I've put the volume per atom and density of 15 crystals of four elements into the table below. The figures come from PBEsol calculations run in Quantum ESPRESSO. Unlike the other values, the mean atomic mass does not depend on the calculations, only on the formula.

```
crystal,structure,volume per atom (Å³),density (g/cm³),mean atomic mass (u)
Ni2Pt2SiGe3,Pm,14.347,10.9,94.19
Ta3Nb3As4C2,P-3m1,15.130,10.5,95.44
TiTa2NbB4,P2/m,11.730,9.7,68.24
AlGaAu6F12,R-3m,13.938,9.0,75.33
Ta2InCuO6,R32,11.972,8.8,63.63
CaHf2PbO6,P4/mmm,13.604,8.5,70.03
Zr7HfC3N5,Cm,12.086,7.9,57.70
ZrTi2NbGe4,Pmmm,16.581,7.1,71.30
Ba2CaMoO6,Fm-3m,14.524,5.8,50.67
Mg2Ag2CO,R3m,14.857,5.4,48.73
NbInSi2O8,I-4m2,10.588,5.1,32.66
NbCu3Se2S2,Cmm2,20.787,5.0,63.20
YScAl2N4,Fmmm,10.682,4.7,30.48
AlFeAs2Se6,R3m,24.955,4.7,70.65
Ba2CdB6O12,R-3,12.106,4.2,30.66
```

The density is highest for Ni2Pt2SiGe3, at 10.9 g/cm³, and lowest for Ba2CdB6O12, at 4.2 g/cm³. On the whole, crystals with a higher mean atomic mass also have a higher density, though not without exceptions. AlFeAs2Se6 goes against this: its mean atomic mass is higher than that of Zr7HfC3N5 (70.65 u against 57.70 u), yet its density is lower (4.7 g/cm³ against 7.9 g/cm³). The heavier atoms in AlFeAs2Se6 are outweighed by the room they take up. The volume per atom is 24.955 Å³, against 12.086 Å³ for Zr7HfC3N5, which is why AlFeAs2Se6 ends up the less dense. Split the table into the 3 crystals that contain tantalum and the rest, and the mean density is 9.7 g/cm³ in the first group and 6.5 g/cm³ in the second.